## Calculated elastic constant C13 and maximum zone-centre phonon frequency without LO shift of crystals that contain scandium

Below are 8 crystals that contain scandium. For each, the elastic constant C13 and maximum zone-centre phonon frequency without LO shift were calculated. The calculations used SevenNet-l3i5 in SevenNet.

```
crystal              C13 (GPa)  max. phonon at Γ, no LO shift (cm⁻¹)
Ba2ScTaO6 (P4/mmm)        76.7                                 715.9
ScNbC2 (R-3m)            107.6                                 650.9
ScRuBi2O6 (R3)            90.4                                 621.0
Sc4AlGeC2 (P-6m2)         63.7                                 552.3
ScVZn2 (P4/mmm)          100.9                                 251.8
Sc3AgAs2Se2 (P-4m2)       40.0                                 234.7
ScCuTe2 (P3m1)            42.7                                 233.2
La3ScGe3 (P-6m2)          44.3                                 226.6
```

Ba2ScTaO6 has the highest maximum zone-centre phonon frequency without LO shift in the table, at 715.9 cm⁻¹. La3ScGe3 has the lowest, at 226.6 cm⁻¹. In most pairs of crystals, the one with the higher maximum zone-centre phonon frequency without LO shift also has the higher elastic constant C13.

Ba2ScTaO6 and ScVZn2 break the tendency. With 715.9 cm⁻¹, the maximum zone-centre phonon frequency without LO shift of Ba2ScTaO6 is higher than the 251.8 cm⁻¹ of ScVZn2. Its elastic constant C13, 76.7 GPa, is lower than the 100.9 GPa of ScVZn2. The tendency fails for Sc3AgAs2Se2 and La3ScGe3 too. With 234.7 cm⁻¹ against 226.6 cm⁻¹, Sc3AgAs2Se2 has the higher maximum zone-centre phonon frequency without LO shift. Its elastic constant C13, 40.0 GPa, is lower than the 44.3 GPa found for La3ScGe3.